For 6 crystals of three elements, the density, maximum atomic spin moment and mean nearest-neighbour distance were calculated with r2SCAN using GPAW 26.7.0. The results are collected in the following table.

```
crystal	structure	density (g/cm³)	max. spin moment of an atom (μB)	mean nearest-neighbour distance (Å)
Fe3Co2Ni	P-3m1	8.27	3.09	2.455
HfFeIr6	Fm-3m	19.60	3.32	2.750
MnCo2Sn	Heusler	9.15	3.34	2.580
MnCu2Sn	Cmcm	8.29	3.81	2.678
CuSnO3	R-3	6.79	0.67	2.039
VPtSi	half-Heusler	9.32	1.08	2.513
```

There is a general tendency for the mean nearest-neighbour distance to be larger in crystals whose density is higher. The tendency does not hold for VPtSi and MnCu2Sn. Although the density of VPtSi is higher (9.32 g/cm³, compared with 8.29 g/cm³), its mean nearest-neighbour distance of 2.513 Å is smaller than the 2.678 Å of MnCu2Sn. The largest mean nearest-neighbour distance in the table belongs to HfFeIr6, at 2.750 Å. The smallest belongs to CuSnO3, at 2.039 Å.